### Elastic constant C13, Debye temperature and elastic constant C33 of crystals that contain aluminium

Below are 10 crystals that contain aluminium. For each, the table gives elastic constant C13, Debye temperature and elastic constant C33, calculated with r2SCAN in GPAW 26.7.0.

```
crystal	C13 (GPa)	elastic Debye temperature (K)	C33 (GPa)
AlNi (R-3m)	92.4	506.32	366.9
Mg2AlCuSe4 (I-42m)	49.8	273.14	79.7
Mg2AlCuTe4 (I-42m)	37.6	216.25	64.1
Al2AgAsSe2 (I-4m2)	51.3	259.15	90.7
GaAlAs2 (I-42d)	54.2	372.59	117.9
AlAs (wurtzite)	35.4	400.35	161.2
AlInS3 (R3c)	51.9	391.79	146.8
AlCd2AgTe4 (I-42m)	37.8	176.70	55.8
MnAl2 (P4/mmm)	30.4	567.23	301.4
Al2Ru (I4/mmm)	119.5	636.33	298.5
```

Of all the crystals here, Al2Ru has the highest Debye temperature. Its value is 636.33 K. The lowest Debye temperature is that of AlCd2AgTe4, 176.70 K. There is a tendency here. Crystals with a higher elastic constant C33 mostly show a higher Debye temperature too. Take AlNi and Al2Ru. AlNi has the higher elastic constant C33, 366.9 GPa against 298.5 GPa. But its Debye temperature is lower, 506.32 K against 636.33 K.